### Computed maximum shift of a host atom, outward shift of the neighbours and defect formation energy of point defects in crystals that contain carbon

The table below lists the maximum shift of a host atom, outward shift of the neighbours and defect formation energy of 11 point defects in crystals that contain carbon, calculated with PBEsol in Quantum ESPRESSO.

```json
[
  {"crystal": "ScNbC2", "crystal structure": "R-3m", "defect": "Sc vacancy, +1% biaxial strain in the (0001) plane, cell of 27 atoms", "max. shift of a host atom (Å)": 0.07, "mean outward shift of neighbours (Å)": 0.063, "defect formation energy (eV)": 8.2},
  {"crystal": "TiNbC2", "crystal structure": "P4/mmm", "defect": "Nb vacancy, cell of 31 atoms", "max. shift of a host atom (Å)": 0.05, "mean outward shift of neighbours (Å)": 0.033, "defect formation energy (eV)": 7.0},
  {"crystal": "TiTaC2", "crystal structure": "P4/mmm", "defect": "Ti vacancy, cell of 31 atoms", "max. shift of a host atom (Å)": 0.08, "mean outward shift of neighbours (Å)": 0.068, "defect formation energy (eV)": 6.8},
  {"crystal": "HfTaC2", "crystal structure": "R-3m", "defect": "Ta vacancy, cell of 27 atoms", "max. shift of a host atom (Å)": 0.10, "mean outward shift of neighbours (Å)": 0.094, "defect formation energy (eV)": 6.7},
  {"crystal": "Hf4CN3", "crystal structure": "Cmmm", "defect": "Hf vacancy (next to 2 C and 4 N), cell of 31 atoms", "max. shift of a host atom (Å)": 0.10, "mean outward shift of neighbours (Å)": 0.085, "defect formation energy (eV)": 4.1},
  {"crystal": "Ti4CN3", "crystal structure": "P-3m1", "defect": "N vacancy (site 2 of 2), cell of 31 atoms", "max. shift of a host atom (Å)": 0.08, "mean outward shift of neighbours (Å)": 0.067, "defect formation energy (eV)": 3.4},
  {"crystal": "In2CS", "crystal structure": "R3m", "defect": "In vacancy (4-fold site), cell of 27 atoms", "max. shift of a host atom (Å)": 0.37, "mean outward shift of neighbours (Å)": 0.370, "defect formation energy (eV)": 2.4},
  {"crystal": "GaMo2C", "crystal structure": "P6_3/mmc", "defect": "Mo vacancy, cell of 31 atoms", "max. shift of a host atom (Å)": 0.10, "mean outward shift of neighbours (Å)": -0.100, "defect formation energy (eV)": 1.4},
  {"crystal": "Al2TeC", "crystal structure": "R3m", "defect": "C vacancy, cell of 27 atoms", "max. shift of a host atom (Å)": 0.73, "mean outward shift of neighbours (Å)": 0.123, "defect formation energy (eV)": 0.7},
  {"crystal": "TaNb3C4", "crystal structure": "Pm-3m", "defect": "Nb-on-Ta antisite, cell of 32 atoms", "max. shift of a host atom (Å)": 0.01, "mean outward shift of neighbours (Å)": 0.011, "defect formation energy (eV)": 0.1},
  {"crystal": "Nb2VCN2", "crystal structure": "I4/mmm", "defect": "Nb-on-V antisite, cell of 30 atoms", "max. shift of a host atom (Å)": 0.07, "mean outward shift of neighbours (Å)": 0.049, "defect formation energy (eV)": -0.2}
]
```

The maximum shift of a host atom was largest for the C vacancy in Al2TeC (0.73 Å) and smallest for the Nb-on-Ta antisite in TaNb3C4 (0.01 Å). In most cases, the crystals with the larger maximum shift of a host atom also showed the larger outward shift of the neighbours. The trend did not hold for the Mo vacancy in GaMo2C compared with the Sc vacancy in ScNbC2. Although the Mo vacancy in GaMo2C had the larger maximum shift of a host atom (0.10 Å versus 0.07 Å), its outward shift of the neighbours (-0.100 Å) was smaller than that of the Sc vacancy in ScNbC2 (0.063 Å).

All defects were neutral, and their energies referred to atoms exchanged with the pure elements.